For 10 crystals of space group P4/mmm, the formation energy, effective electron mass and minimum direct gap given below were calculated with TPSS, using VASP.

```
crystal     formation energy (eV/atom)  electron mass (mₑ)  minimum direct gap (eV)
Sr3Hf2SnO9                     −3.0491                0.42                      3.4
BaSrF4                         −3.8880                0.55                      7.1
BaSrH4                         −0.5437                0.53                      1.5
Ca2HfPbO6                      −2.4133                0.22                      1.6
Sr2TiPbO6                      −2.3984                0.20                      1.0
Sr3Ti2SnO9                     −2.9007                0.64                      2.4
Cs2CaV4O12                     −2.4433                2.32                      2.5
Ca2TiPbO6                      −2.2858                0.22                      1.5
Sr3Zr2SnO9                     −2.9831                0.42                      3.3
Ca2ZrPbO6                      −2.3660                0.23                      1.5
```

Crystals with a larger minimum direct gap generally have a lower formation energy. BaSrH4 and Sr2TiPbO6 are one exception. BaSrH4 has the larger minimum direct gap of the two, 1.5 eV compared with 1.0 eV, while its formation energy, −0.5437 eV/atom, is higher than that of Sr2TiPbO6, −2.3984 eV/atom.